# Computed maximum zone-centre phonon frequency without LO shift and minimum optical phonon frequency of selected crystals that contain silicon

Below are the maximum zone-centre phonon frequency without LO shift and minimum optical phonon frequency of 17 crystals that contain silicon. They were calculated, not measured. The method was PBE, and the program was VASP 6.6.1. The mean atomic mass depends only on the formula. It is not an output of the calculations.

| crystal | structure | max. phonon at Γ, no LO shift (cm⁻¹) | min. optical phonon at Γ (cm⁻¹) | mean atomic mass (u) |
|---|---|---|---|---|
| Mg3ZnSi2O8 | R-3m | 793 | 130.93 | 23 |
| Ti5SiN8 | F-43m | 827 | -226.00 | 27 |
| SiGe3O8 | P2 | 786 | 187.64 | 31 |
| SnSiO4 | P2_1 | 1086 | -38.13 | 35 |
| Si5Ge | I-4m2 | 487 | 112.60 | 36 |
| SiSnC2 | R3m | 863 | 117.71 | 43 |
| AgSi3 | P-6m2 | 210 | -80.37 | 48 |
| ZrVSi2 | Cmmm | 365 | 53.37 | 50 |
| SiGe | P1 | 427 | 86.41 | 50 |
| Cd4SiSnO8 | F-43m | 721 | 46.32 | 52 |
| Hf2SiPbO8 | I-4m2 | 896 | -86.69 | 60 |
| BaSi2 | CdI2 type | 390 | 135.93 | 64 |
| PdSiGe | P4/nmm | 389 | -150.93 | 69 |
| TaSi2 | I4/mmm | 338 | 260.74 | 79 |
| Pd2Si | P6_3/mmc | 311 | -142.07 | 80 |
| HfSiSe4 | Cmmm | 357 | -86.02 | 87 |
| Ta2ZnSi | Pmmm | 320 | -45.68 | 114 |

TaSi2 has the highest minimum optical phonon frequency of the table, 260.74 cm⁻¹. Ti5SiN8 has the lowest, -226.00 cm⁻¹. A crystal's mean atomic mass gives no clear hint of its minimum optical phonon frequency in this set. A similar mean atomic mass does not imply a similar minimum optical phonon frequency. TaSi2 has 79 u and Pd2Si has 80 u. The minimum optical phonon frequencies are 260.74 cm⁻¹ and -142.07 cm⁻¹.

In the table, a minus sign marks a frequency as imaginary. Any imaginary frequency means the structure is not stable as given.